## Density of states near the Fermi level and volume per atom for a set of crystals of space group P4/mmm

This table gives the density of states near the Fermi level and volume per atom of 12 crystals of space group P4/mmm. The figures were calculated, using PW91 within SIESTA.

| crystal | DOS within 0.2 eV of the Fermi level (states/eV per atom) | volume per atom (Å³) |
|---|---|---|
| CdSnS2 | 0.17 | 22.7 |
| HgSnS2 | 0.22 | 22.7 |
| NbRu6Mo | 1.08 | 14.6 |
| WClO2 | 0.40 | 17.8 |
| SrSc2PbO6 | 0.95 | 14.2 |
| Ta2PtW | 0.79 | 17.0 |
| TiAl2Cu | 0.47 | 14.8 |
| LaPd2As2 | 0.37 | 20.4 |
| ZnCdPt2 | 0.22 | 16.1 |
| PtWMo2 | 0.83 | 15.7 |
| HfCrFe2 | 1.09 | 13.2 |
| Cu2PtW | 1.17 | 14.2 |

As a general trend, a crystal with a higher density of states near the Fermi level tends to have a smaller volume per atom. The trend does not hold for WClO2 and ZnCdPt2. Although the density of states near the Fermi level of WClO2 is higher (0.40 states/eV per atom against 0.22 states/eV per atom), its volume per atom of 17.8 Å³ is larger than the 16.1 Å³ of ZnCdPt2.